## Density, elastic constant C44 and elastic constant C12 of crystals that contain titanium

The table below lists the density, elastic constant C44 and elastic constant C12 of 17 crystals that contain titanium, calculated with MACE-MPA-0 in MACE 0.3.16.

| crystal | structure | density (g/cm³) | C44 (GPa) | C12 (GPa) |
|---|---|---|---|---|
| Ti3Si3N8 | P-6 | 3.3 | 42.7 | 106 |
| Ti3AlSi | Pm-3m | 3.5 | 20.9 | 16 |
| Ti3Ag2P6TeO24 | R3 | 3.5 | 41.9 | 46 |
| Ti3AlC2 | P6_3/mmc | 4.2 | 91.4 | 101 |
| TiAl10W | P312 | 4.5 | 70.0 | 89 |
| TiVB2 | P4/mmm | 4.7 | 97.4 | 209 |
| LaTiSi | I4_1md | 5.0 | 27.6 | 62 |
| Ti4AlInC2 | P-6m2 | 5.1 | 78.8 | 98 |
| TiNi2SnO6 | R3 | 5.7 | 79.2 | 138 |
| TiAlCu2 | P4mm | 6.0 | 96.7 | 106 |
| LaTiRu2O6 | R3 | 6.7 | 37.3 | 160 |
| TiZn2Co | Heusler | 7.3 | 105.7 | 141 |
| TiRu2BiO6 | R3 | 7.8 | 32.1 | 163 |
| Ti3W2Si3 | P6_3/mcm | 8.1 | 74.0 | 137 |
| Ti3Au | Cu3Au type | 8.4 | 46.2 | 134 |
| TiTaCo6 | P4/mmm | 10.1 | 142.8 | 163 |
| TiTa8AlC6 | P-6m2 | 12.9 | 91.0 | 193 |

There is a general trend for the elastic constant C12 and the density to rise together, although it does not hold for every crystal. The trend has exceptions. TiVB2 has a higher elastic constant C12 than Ti3Au (209 GPa against 134 GPa), yet its density, 4.7 g/cm³, is lower than that of Ti3Au, 8.4 g/cm³.

TiVB2 has the highest elastic constant C12 in the set, at 209 GPa, while the lowest elastic constant C12 belongs to Ti3AlSi, at 16 GPa. The 4 crystals that contain silicon have a mean elastic constant C12 of 80 GPa, compared with 134 GPa for the rest.

Calculations of this kind do not show whether all of these crystals can be made, and some of them exist only on paper.